A comparison of density and volume per atom in crystals that contain silver

Using VASP with PBE, the density and volume per atom were calculated for 18 crystals that contain silver, and the results are collected in the table below. It should be said that the mean atomic mass is taken from the formula and not from the calculations.

| crystal | mean atomic mass (u) | density (g/cm³) | volume per atom (Å³) |
|---|---|---|---|
| Rb2Ag (P4/mmm) | 92.9 | 2.4 | 63.1 |
| K3Ag2 (Pm-3m) | 66.6 | 2.1 | 53.9 |
| Rb2Ag3 (P6/mmm) | 98.9 | 3.2 | 51.9 |
| AgSn2SeI3 (P1) | 115.0 | 4.5 | 42.8 |
| AgI (zinc blende) | 117.4 | 5.4 | 36.3 |
| La2AgS4 (F-43m) | 73.4 | 3.8 | 31.9 |
| CsAg2 (F-43m) | 116.2 | 6.6 | 29.4 |
| LaAg (CsCl type) | 123.4 | 7.3 | 28.1 |
| Ag2IBr (R-3m) | 105.6 | 6.5 | 27.1 |
| AgCl (I4/mmm) | 71.7 | 5.4 | 22.0 |
| Al4Ag (Im-3m) | 43.2 | 3.4 | 21.1 |
| InAg2 (C2/m) | 110.2 | 9.1 | 20.2 |
| AgPd2 (I4/mmm) | 106.9 | 9.1 | 19.5 |
| LiAgAs (P4/nmm) | 63.2 | 5.7 | 18.3 |
| AgAu (Fd-3m) | 152.4 | 14.1 | 18.0 |
| AgIr2 (P6/mmm) | 164.1 | 17.2 | 15.9 |
| AgPtC2N2 (Immm) | 59.2 | 6.7 | 14.6 |
| DyAgH2 (P1) | 68.1 | 8.6 | 13.2 |

Among these crystals, the volume per atom is largest for Rb2Ag (63.1 Å³) and smallest for DyAgH2 (13.2 Å³). The volume per atom and the density tend to move in opposite directions, so a larger volume per atom usually comes with a lower density. An exception is CsAg2: its volume per atom is larger than that of Al4Ag (29.4 Å³ against 21.1 Å³), yet its density is higher (6.6 g/cm³ against 3.4 g/cm³). Although CsAg2 has the larger volume per atom, it is the denser of the two because its atoms are heavier on average, 116.2 u compared with 43.2 u for Al4Ag. Density is the mean atomic mass divided by the volume per atom, so this difference in mass explains the result. LiAgAs and AgAu are almost equal in volume per atom, at 18.3 Å³ and 18.0 Å³, yet they differ clearly in density, which is 5.7 g/cm³ for LiAgAs and 14.1 g/cm³ for AgAu.